**Crystals that contain phosphorus: density and minimum direct gap**

Listed are 19 crystals that contain phosphorus and their density and minimum direct gap. The calculations used r2SCAN+rVV10 and were carried out in the unnamed code.

| crystal | density (g/cm³) | minimum direct gap (eV) |
|---|---|---|
| AgPN2 (I-42d) | 6.3 | 3.104 |
| Al2AsP (P3m1) | 3.1 | 2.552 |
| Al3As2P (Imm2) | 3.3 | 1.893 |
| Ca4P2O (I4/mmm) | 2.6 | 1.820 |
| Al3SbAsP (Imm2) | 3.6 | 1.546 |
| Ga3As2P (Imm2) | 5.0 | 1.449 |
| YGaP2 (P3m1) | 3.6 | 1.423 |
| Ga5As3P2 (R3m) | 4.9 | 1.406 |
| SnPBr (P3m1) | 4.7 | 1.358 |
| GaP (P6_3/mmc) | 3.4 | 1.176 |
| ScPbPCl2 (P-6m2) | 3.4 | 1.134 |
| GaAsP2Se6 (R3) | 4.4 | 1.050 |
| YP5 (P2_1/m) | 3.3 | 0.942 |
| Ga3B2P5 (R3m) | 3.9 | 0.929 |
| ZnSnAsP (Cc) | 5.1 | 0.798 |
| In5As3P2 (R3m) | 5.3 | 0.422 |
| In4SbAsP2 (I-42m) | 5.3 | 0.363 |
| Al3B5P2N6 (P3m1) | 2.2 | 0.359 |
| Ga3B5P2N6 (P3m1) | 3.2 | 0.204 |

At one end of the density column stands AgPN2 with 6.3 g/cm³. At the other end stands Al3B5P2N6 with 2.2 g/cm³. The minimum direct gap does not follow the density in any consistent way here.